## Computed ionisation energy and electron affinity of films with (11-20) faces

Calculations with LDA in VASP 6.6.1 provided the ionisation energy and electron affinity of the 15 films with (11-20) faces collected in the following table. The atomic positions and cell shapes were taken from earlier relaxations carried out with PBEsol.

```
crystal           crystal structure                     film  ionisation energy (eV)  electron affinity (eV)
GeSn4Te5(11-20)                R-3m                    8.8 Å                    4.64                     4.3
Pb2SeS(11-20)                  P3m1                   10.4 Å                    4.69                     4.4
VAlC2(11-20)                    R3m                    8.1 Å                    4.79                     4.2
CuH(11-20)                 wurtzite                    8.5 Å                    4.81                     4.1
GaBSb2(11-20)                   R3m                    8.0 Å                    4.87                     4.6
GaIn2As3(11-20)                P3m1                    8.4 Å                    5.13                     4.3
AlInSbAs(11-20)                 R3m                    6.4 Å                    5.13                     5.0
AlSb(11-20)                       –  11 Å, Sb at the surface                    5.19                     4.1
InBP2(11-20)                    R3m                    7.3 Å                    5.21                     4.7
AlGaSbAs(11-20)                P3m1                    8.4 Å                    5.27                     4.2
GaAlAs2(11-20)                  R3m                   16.0 Å                    5.30                     4.5
Si(11-20)                  P6_3/mmc          5.7 Å, H-capped                    5.34                     3.3
Al5Sb3As2(11-20)                  –  11 Å, As at the surface                    5.42                     4.2
Al2AsP(11-20)                   R3m                   17.7 Å                    5.64                     4.7
MgZnSe2(11-20)                 P3m1                    4.1 Å                    6.43                     3.6
```

In the present set, the ionisation energy offers no clear indication of the electron affinity. The highest ionisation energy in the table belongs to MgZnSe2(11-20), with 6.43 eV. The lowest ionisation energy is that of GeSn4Te5(11-20), with 4.64 eV. GaAlAs2(11-20) and Si(11-20) have nearly the same ionisation energy, 5.30 eV and 5.34 eV, yet their electron affinities differ clearly, at 4.5 eV and 3.3 eV.